Volume per atom and density for a set of crystals of space group P4mm

The values below are calculated, not measured. They give the volume per atom and density of 12 crystals of space group P4mm, from PBE runs in VASP. The calculations do not give the mean atomic mass. We obtain it from the formula.

| crystal | volume per atom (Å³) | mean atomic mass (u) | density (g/cm³) |
|---|---|---|---|
| Be6S | 13.7 | 12.3 | 1.49 |
| CdH6 | 7.1 | 16.9 | 3.94 |
| Al2GaP2 | 20.0 | 37.1 | 3.09 |
| ZrInS3 | 25.1 | 60.4 | 3.99 |
| HfCuSi3 | 16.6 | 65.3 | 6.53 |
| Sc2GaSbAs2 | 22.8 | 71.9 | 5.24 |
| Sn3PbO4 | 19.6 | 78.4 | 6.63 |
| LuGe3O | 17.8 | 81.8 | 7.62 |
| ReP2 | 16.1 | 82.7 | 8.56 |
| La3N2 | 27.2 | 88.9 | 5.42 |
| ZnTe3O | 28.7 | 92.8 | 5.38 |
| Os2ReAs3 | 22.8 | 131.9 | 9.62 |

As a rule, the density is higher where the mean atomic mass is higher. The rule does not always hold. Among the departures from this tendency is ZnTe3O. Its mean atomic mass of 92.8 u exceeds the 78.4 u of Sn3PbO4, whereas its density (5.38 g/cm³) is lower than the 6.63 g/cm³ found for Sn3PbO4.

Compared with Sn3PbO4, the crystal ZnTe3O has heavier atoms. It is still less dense. The whole reason lies in the volume per atom, which is 28.7 Å³ for ZnTe3O and only 19.6 Å³ for Sn3PbO4. Density is the mean atomic mass divided by that volume. The same happens with La3N2 and LuGe3O. Here La3N2 has the higher mean atomic mass (88.9 u, while LuGe3O has 81.8 u). Still, La3N2 has the lower density: 5.42 g/cm³ against 7.62 g/cm³. Why is La3N2 less dense than LuGe3O when its atoms are heavier? Each atom takes up more room, 27.2 Å³ against 17.8 Å³. Density is mean atomic mass over volume per atom. The larger volume wins.